## Entropy at 298 K, transverse speed of sound, Young's modulus and mean nearest-neighbour distance for crystals that contain ruthenium

These are my PBEsol results from VASP for 7 crystals that contain ruthenium, listing the entropy at 298 K, transverse speed of sound, Young's modulus and mean nearest-neighbour distance of each.

```
crystal       structure  entropy at 298 K (J/(K·mol of atoms))  transverse speed of sound (km/s)  Young's modulus (GPa)  mean nearest-neighbour distance (Å)
TaRuSb     half-Heusler                                   32.2                               2.5                    201                                2.651
LuZrRu2         Heusler                                   34.8                               2.6                    202                                2.820
ScRu          CsCl type                                   31.6                               2.8                    155                                2.744
AlRu              P2_13                                   26.0                               3.3                    222                                2.447
Ti3RuOs2          P-3m1                                   27.0                               3.3                    340                                2.643
SrCaRu4P4          Cmmm                                   26.4                               3.4                    177                                2.488
Ti3Ru2Os          P-3m1                                   26.5                               3.4                    317                                2.639
```

As a rough trend, the entries with a higher transverse speed of sound have a lower entropy at 298 K. I'd point to Ti3Ru2Os and AlRu as one exception. The transverse speed of sound is 3.4 km/s for Ti3Ru2Os and 3.3 km/s for AlRu, while the entropy at 298 K is 26.5 J/(K·mol of atoms) for Ti3Ru2Os and 26.0 J/(K·mol of atoms) for AlRu, so the entropy at 298 K of Ti3Ru2Os is higher despite its higher transverse speed of sound.